The data set covers 9 crystals that contain barium. For each of them the table gives the transverse speed of sound and mean nearest-neighbour distance, calculated with PET-OMat-S in UPET.

```
crystal,structure,transverse speed of sound (km/s),mean nearest-neighbour distance (Å)
Ba2WMoO8,I-4,2.06,1.968
BaSrRu2O6,Fm-3m,3.16,2.172
Ba2FeTeO6,Fm-3m,2.27,2.181
BaSrHf2O6,P4/mmm,3.56,2.256
BaSrZr2O6,P4/mmm,3.98,2.266
Ba2CuAuAs2,P-6m2,2.02,2.886
Ba2SrCaLi4Bi4,C2/m,1.94,3.089
BaMg2Bi2,P-3m1,1.81,3.108
BaSrLi2Bi2,P-3m1,1.82,3.125
```

- In this table BaSrZr2O6 reaches the highest transverse speed of sound, 3.98 km/s, while BaMg2Bi2 has the lowest transverse speed of sound, 1.81 km/s.
- I see a tendency for crystals with a higher transverse speed of sound to have a smaller mean nearest-neighbour distance, with some exceptions.
- This does not hold for BaSrZr2O6 and Ba2WMoO8: BaSrZr2O6 has the higher transverse speed of sound of the two, 3.98 km/s against 2.06 km/s, and still the larger mean nearest-neighbour distance, 2.266 Å against 1.968 Å.
- For Ba2WMoO8 I get a transverse speed of sound of 2.06 km/s and for Ba2CuAuAs2 one of 2.02 km/s, nearly the same. The mean nearest-neighbour distance, however, is 1.968 Å for Ba2WMoO8 and 2.886 Å for Ba2CuAuAs2.